Below are surface energy and mean nearest-neighbour distance for 7 films that contain silicon. Every value comes from SevenNet-l3i5 calculations done in SevenNet 0.13.0.

```
crystal	crystal structure	film	surface energy (J/m²)	mean nearest-neighbour distance (Å)
ZrTiSi2(010)	Pmn2_1	13.4 Å	2.22	2.5388
Si2GeC(11-20)	R3m	6.9 Å	0.76	2.0123
HfSiO4(110)	I4_1/amd	4.7 Å	1.24	1.7355
CoNiIrSi6(100)	I4mm	5.7 Å	1.41	2.3249
HfNi2Si2(100)	I4/mmm	7.5 Å	1.68	2.3658
HfPtSi(010)	Pnma	5.8 Å	1.79	2.5244
MgSiO3(11-20)	R-3	7.1 Å	1.33	1.7794
```

Set side by side, surface energy and mean nearest-neighbour distance mostly move in the same direction, a higher surface energy going with a larger mean nearest-neighbour distance. Compared with Si2GeC(11-20), HfSiO4(110) has a higher surface energy, 1.24 J/m² against 0.76 J/m², and nevertheless a smaller mean nearest-neighbour distance, 1.7355 Å against 2.0123 Å. The highest surface energy in the table belongs to ZrTiSi2(010) (2.22 J/m²), the lowest surface energy to Si2GeC(11-20) (0.76 J/m²).